Below are 15 crystals that contain lanthanum. For each one, the table shows the longitudinal speed of sound, Young's modulus and band gap that come out of our r2SCAN calculations in the unnamed code.

| crystal | longitudinal speed of sound (km/s) | Young's modulus (GPa) | band gap (eV) |
|---|---|---|---|
| LaSc2AlO6 (R3) | 7.4 | 189 | 4.8 |
| LaN (rock salt) | 5.8 | 182 | 0.2 |
| LaTaO4 (P2/c) | 5.5 | 166 | 4.4 |
| BaLaZr2O6 (Fm-3m) | 6.2 | 153 | 0.0 |
| LaNbO4 (P2/c) | 6.1 | 151 | 3.9 |
| LaGa2Ag3O6 (C2/m) | 5.0 | 103 | 1.4 |
| La2O3 (P-4m2) | 5.0 | 101 | 2.5 |
| LaClO (P4/nmm) | 4.8 | 96 | 4.6 |
| LaPtBi (half-Heusler) | 3.5 | 92 | 0.0 |
| La4BiSb3 (Pm-3m) | 3.8 | 79 | 0.0 |
| LaInCu2O4 (C2/m) | 5.2 | 76 | 1.5 |
| LaBi (rock salt) | 3.4 | 75 | 0.0 |
| LaMg2Ge2 (P-3m1) | 4.7 | 75 | 0.0 |
| LaAuSb2 (P4/nmm) | 3.4 | 70 | 0.0 |
| LaCd (CsCl type) | 3.2 | 50 | 0.0 |

- If we scan the Young's modulus column, LaSc2AlO6 comes out on top and LaCd ends up at the bottom.
- When the longitudinal speed of sound goes up, the Young's modulus mostly goes up with it.
- Take LaInCu2O4 and LaClO. The longitudinal speed of sound of LaInCu2O4 is higher, 5.2 km/s against 4.8 km/s, but its Young's modulus, 76 GPa, is lower than that of LaClO, 96 GPa.